The following table summarizes calculated maximum zone-centre phonon frequency without LO shift and minimum optical phonon frequency for 10 crystals of space group P3m1. The calculations employed PET-MAD-S 1.6 as implemented in UPET.

```
crystal      max. phonon at Γ, no LO shift (cm⁻¹)  min. optical phonon at Γ (cm⁻¹)
GeSiC2                                      859.0                           136.64
HfTaC                                       568.5                           124.46
LuZnAgP2                                    307.4                            74.44
Si2Ge2PbC                                   768.1                            61.00
Ta2GeSnC2                                   696.7                            59.50
CdPbTeS                                     234.1                            12.93
Ti2TaCu3                                    254.4                           −28.91
YGa2B3N6                                   1181.2                           −48.60
MgZn5Sn2Te8                                 262.1                           −51.93
ScAl3B2N6                                  1141.7                           −74.49
```

Of all entries, GeSiC2 shows the highest minimum optical phonon frequency, 136.64 cm⁻¹, whereas the minimum optical phonon frequency of ScAl3B2N6, −74.49 cm⁻¹, is the lowest. No consistent trend connects the minimum optical phonon frequency with the maximum zone-centre phonon frequency without LO shift in the present data. The 4 crystals that contain carbon have a mean minimum optical phonon frequency of 95.40 cm⁻¹, compared with −19.43 cm⁻¹ for the remaining entries. Imaginary phonon frequencies are listed in the table as negative values. A structure that exhibits them cannot be regarded as stable in its present form. Calculations of this sort leave open whether all the crystals can be produced, as some of them have not been realised beyond theory.